### Crystals that contain cadmium: calculated elastic constant C44, effective electron mass, Young's modulus and elastic constant C33

Using the unnamed code, we computed the elastic constant C44, effective electron mass, Young's modulus and elastic constant C33 of 6 crystals that contain cadmium at the r2SCAN+D3(BJ) level. The results are listed in the table.

| crystal | structure | C44 (GPa) | electron mass (mₑ) | Young's modulus (GPa) | C33 (GPa) |
|---|---|---|---|---|---|
| Sc3ZnGaCdO8 | R3m | 53.9 | 0.3 | 169.5 | 263.0 |
| ZnGaIn3CdO8 | R3m | 51.8 | 0.2 | 150.9 | 247.2 |
| CdSnP2 | I-42d | 43.5 | 0.1 | 82.1 | 92.8 |
| Zn2Cd4TeS5 | P3m1 | 16.1 | 0.2 | 53.1 | 105.8 |
| CdAsSe3 | R-3 | 8.9 | 0.2 | 39.9 | 29.7 |
| CdI2 | P4_2/nmc | 6.9 | 0.3 | 14.7 | 14.3 |

In general, the elastic constant C33 increases with the Young's modulus, so that a higher Young's modulus mostly goes along with a higher elastic constant C33. For CdSnP2 and Zn2Cd4TeS5 the trend is reversed: CdSnP2 has the higher Young's modulus of the two (82.1 GPa against 53.1 GPa), while its elastic constant C33 is lower (92.8 GPa against 105.8 GPa).